Density of states near the Fermi level and change in volume per atom of point defects in crystals that contain nickel

Values of density of states near the Fermi level and change in volume per atom for 18 point defects in crystals that contain nickel. They were calculated in VASP 6.6.1 with PBEsol.

| crystal | crystal structure | defect | DOS within 0.4 eV of the Fermi level (states/eV per atom) | change in volume (%) |
|---|---|---|---|---|
| Ni2Pt | P-3m1 | 5.56% Ag, −3% biaxial strain in the (0001) plane | 1.405 | 1.36 |
| Fe2Ni9Pt | Cmmm | 5.56% Al | 1.075 | 0.87 |
| CoNiCu2 | I-4m2 | 12.5% Fe | 1.066 | 0.35 |
| Fe3CoNi2 | P4/mmm | 12.5% Zn | 1.043 | 0.31 |
| FeNi3 | I4/mmm | 12.5% Cu | 1.022 | 0.03 |
| TlNi2S2 | I4/mmm | Se-doped, cell of 25 atoms | 0.909 | 1.01 |
| NbAl2Ni | I-4m2 | 20% Ta | 0.790 | -0.02 |
| ScNi2 | cubic Laves | Hf-doped, cell of 24 atoms | 0.768 | -0.03 |
| ZnNi | P4/mmm | 25% Fe | 0.709 | 1.50 |
| TiNiSi | Pnma | Sn-doped, cell of 24 atoms | 0.574 | 3.24 |
| YNi4B | P6/mmm | 25% C | 0.563 | -0.49 |
| Mn6Ni16P7 | Fm-3m | C-doped, cell of 29 atoms | 0.561 | -2.78 |
| CoNi3Si2 | Pmc2_1 | Sb-doped, cell of 24 atoms | 0.516 | 3.68 |
| Ni7Si4 | P-6m2 | Cu-doped, cell of 33 atoms | 0.479 | 0.29 |
| Al3Ni5 | Cmmm | 10% Cu, −2% biaxial strain in the (001) plane | 0.475 | 0.69 |
| AlNi | CsCl type | Zn-doped, cell of 32 atoms | 0.440 | -0.04 |
| MnNiSb | half-Heusler | Ge-doped, cell of 24 atoms | 0.304 | -2.04 |
| CoNi3Si4 | Pmn2_1 | 8.33% Ag | 0.295 | 2.35 |

Change in volume per atom says little about density of states near the Fermi level in this set. No clear pattern shows.